**Crystals of the WC type that contain copper, lattice parameter a and formation energy from calculation**

The table lists the lattice parameter a and formation energy of 10 crystals of the WC type that contain copper, calculated with PET-OMat-S in UPET.

| crystal | a (Å) | formation energy (eV/atom) |
|---|---|---|
| ZrCu | 3.05 | 0.14 |
| TaCu | 2.80 | 0.25 |
| NbCu | 2.78 | 0.25 |
| AlCu | 2.77 | −0.15 |
| TiCu | 2.71 | 0.09 |
| CuIr | 2.67 | 0.11 |
| CuRh | 2.65 | 0.09 |
| CuRu | 2.63 | 0.32 |
| NiCu | 2.50 | 0.03 |
| CoCu | 2.49 | 0.15 |

CuRu has the highest formation energy in the table (0.32 eV/atom), and AlCu has the lowest formation energy (−0.15 eV/atom). Within this table, formation energy does not follow lattice parameter a in any evident way.